Defect formation energy and maximum shift of a host atom of point defects in crystals that contain gallium

Here are 19 point defects in crystals that contain gallium with their defect formation energy and maximum shift of a host atom. The values come from PET-OMat-S calculations run in UPET.

| crystal | crystal structure | defect | defect formation energy (eV) | max. shift of a host atom (Å) |
|---|---|---|---|---|
| Al6GaAs7 | R3m | Ga-on-Al antisite (site 2 of 6), cell of 42 atoms | 0.3 | 0.009 |
| Al2Ga3InP6 | P-4m2 | P-on-Al antisite, cell of 24 atoms | 3.0 | 0.030 |
| AlGa5As6 | R3 | Al vacancy, cell of 47 atoms | 3.1 | 0.252 |
| AlGa3In2N6 | Cm | N interstitial, cell of 25 atoms | 3.5 | 0.513 |
| AlGa3InSb5 | R3m | Sb vacancy (next to 4 Ga), cell of 29 atoms | 2.4 | 1.003 |
| LaGaO3 | R-3c | La-on-Ga antisite, cell of 30 atoms | -0.7 | 0.662 |
| SrGa2Au2 | P4/nmm | Au vacancy (4-fold site), cell of 29 atoms | 0.9 | 0.149 |
| AlGa3In2As6 | C2 | Ga interstitial, cell of 37 atoms | 1.9 | 0.221 |
| AlGaIn2N4 | Cm | N vacancy (site 6 of 8), cell of 31 atoms | 2.3 | 0.375 |
| Al5GaP6 | P3m1 | Al-on-P antisite (site 5 of 6), cell of 36 atoms | 3.1 | 0.234 |
| Sc6GaTe2 | P-62m | Te vacancy, cell of 26 atoms | 3.9 | 0.220 |
| Al2Ga3P4N | R3m | Ga interstitial, cell of 31 atoms | 0.7 | 0.920 |
| GaIn2N3 | P3m1 | N vacancy (site 3 of 6), cell of 35 atoms | 1.9 | 0.303 |
| Al2Ga4PN5 | P3m1 | Al vacancy (next to 1 N), cell of 35 atoms | 0.9 | 0.681 |
| Ga5InP6 | Pmm2 | P vacancy (site 2 of 4), cell of 23 atoms | 3.1 | 0.342 |
| InGaZnO4 | R3m | In-on-Ga antisite, cell of 28 atoms | 1.2 | 0.154 |
| AlGa4PN4 | R3m | N vacancy (site 2 of 4), cell of 29 atoms | 3.0 | 0.071 |
| Al2Ga5Sb7 | Imm2 | Al vacancy, cell of 27 atoms | 2.0 | 0.412 |
| AlGa3In2P6 | P3m1 | In-on-P antisite (site 5 of 6), cell of 36 atoms | 3.4 | 0.272 |

The defect formation energy runs from -0.7 eV for the La-on-Ga antisite in LaGaO3 up to 3.9 eV for the Te vacancy in Sc6GaTe2. Sorting by maximum shift of a host atom tells little about defect formation energy. The two look unrelated in this set. The defects are neutral, and their energies refer to atoms exchanged with the pure elements.